Crystals of space group F-43m: density and mean nearest-neighbour distance

The table lists the calculated density and mean nearest-neighbour distance of 17 crystals of space group F-43m, obtained with MACE-MPA-0 in MACE. The mean atomic mass is not a calculated result but follows from the chemical formula.

| crystal | density (g/cm³) | mean nearest-neighbour distance (Å) | mean atomic mass (u) |
|---|---|---|---|
| CaLiPb2 | 6.607 | 3.3520 | 115 |
| Na2CdSi | 3.736 | 2.9971 | 47 |
| BaHfAl4 | 5.657 | 2.9532 | 71 |
| Mg4GaRe | 5.343 | 2.8270 | 59 |
| TiAlPt4 | 14.076 | 2.7624 | 143 |
| RbKInCuCl6 | 3.211 | 2.7534 | 52 |
| LuNi4Sn | 10.295 | 2.6072 | 88 |
| AlNiCuRh | 8.224 | 2.5475 | 63 |
| AlNiCuRu | 8.287 | 2.5349 | 63 |
| MnCoNiGe | 8.440 | 2.5023 | 61 |
| MgAl4CdS8 | 3.051 | 2.4433 | 36 |
| Mn2FeCo | 8.389 | 2.4352 | 56 |
| K2ZrZnO4 | 2.723 | 2.3868 | 37 |
| VCr4CuS8 | 3.851 | 2.3231 | 41 |
| BaSrZrRuO6 | 6.109 | 2.2013 | 51 |
| TiNi4GeO8 | 5.447 | 1.8998 | 35 |
| ZnAl5O8 | 4.095 | 1.8933 | 23 |

The mean atomic mass broadly follows the density: crystals whose density is higher mostly have a higher mean atomic mass. The tendency does not hold for Mn2FeCo and BaHfAl4: the density of Mn2FeCo is higher (8.389 g/cm³ against 5.657 g/cm³), while its mean atomic mass is lower (56 u against 71 u). More room per atom, 20.73 Å³ in BaHfAl4 against 11.12 Å³ in Mn2FeCo, accounts for the lower density of BaHfAl4, despite its heavier atoms.